### A table of films that contain lutetium with their electron affinity, minimum direct gap, surface energy and ionisation energy

The table below listed the electron affinity, minimum direct gap, surface energy and ionisation energy of 19 films that contain lutetium, all calculated with PBEsol in GPAW 26.7.0.

```
crystal            crystal structure    film  electron affinity (eV)  minimum direct gap (eV)  surface energy (J/m²)  ionisation energy (eV)
LuF3(11-20)                    P-3m1   7.7 Å                   1.970                     6.20                   0.46                   8.169
LuTaO4(010)                     P2/c  16.2 Å                   3.684                     4.17                   0.73                   7.721
LuNbO4(110)                 I4_1/amd  10.1 Å                   3.735                     3.71                   0.83                   7.441
LuVO4(001)                    I4_1/a  11.0 Å                   4.894                     2.50                   0.77                   7.392
Lu2Si2O7(110)                   C2/m   5.3 Å                   2.903                     3.56                   1.17                   6.429
LuAgSe2(001)              P2_12_12_1  13.4 Å                   4.778                     1.03                   0.53                   5.809
Li2LuBiS4(010)                  C2/m   3.8 Å                   2.682                     2.94                   0.53                   5.544
Lu2O3(10-11)                   P-3m1   8.1 Å                   2.179                     3.36                   1.05                   5.535
LaLuO3(001)                     Pnma   8.7 Å                   1.937                     3.25                   1.15                   5.192
LuZnCuAs2(11-20)                P3m1   4.0 Å                   3.457                     1.25                   0.81                   4.589
Lu2BiP(11-20)                   R-3m   4.0 Å                   3.800                     0.93                   1.02                   4.471
LuYO3(11-20)                P6_3/mmc   7.3 Å                   1.835                     2.63                   1.27                   4.465
CsLuS2(11-20)                   R-3m   7.9 Å                   1.900                     2.38                   0.53                   4.283
LuCuIN(11-20)                   P3m1   7.4 Å                   2.632                     1.62                   0.70                   4.031
LuAuSn(110)             half-Heusler   4.6 Å                   3.653                     0.32                   1.28                   3.894
La2LuYO6(11-20)                 P3m1   5.6 Å                   1.389                     2.62                   1.26                   3.853
LuScNi2Sb2(11-20)                R3m   4.3 Å                   3.436                     0.30                   1.46                   3.734
LuNiSb(110)             half-Heusler   4.4 Å                   3.421                     0.18                   1.44                   3.562
LaLuCO(11-20)                    R3m   7.1 Å                   2.006                     0.73                   1.35                   2.704
```

On the whole, the surface energy was lower where the ionisation energy was higher. For Lu2Si2O7(110) compared with CsLuS2(11-20), the tendency was reversed. The ionisation energy was 6.429 eV against 4.283 eV, while the surface energy was 1.17 J/m² against 0.53 J/m², so Lu2Si2O7(110) had the higher ionisation energy and still the higher surface energy. We also recorded an exception for Lu2O3(10-11) against LuCuIN(11-20). With ionisation energy values of 5.535 eV and 4.031 eV, Lu2O3(10-11) was the one with the higher ionisation energy, but its surface energy (1.05 J/m²) was higher than that of LuCuIN(11-20) (0.70 J/m²). Nearly equal ionisation energies did not mean similar surface energies: Li2LuBiS4(010) and Lu2O3(10-11), at 5.544 eV and 5.535 eV, had surface energies of 0.53 J/m² and 1.05 J/m². We split the table into the 3 crystals that contain lanthanum and the others. The mean surface energy was 1.25 J/m² for the first group and 0.91 J/m² for the second.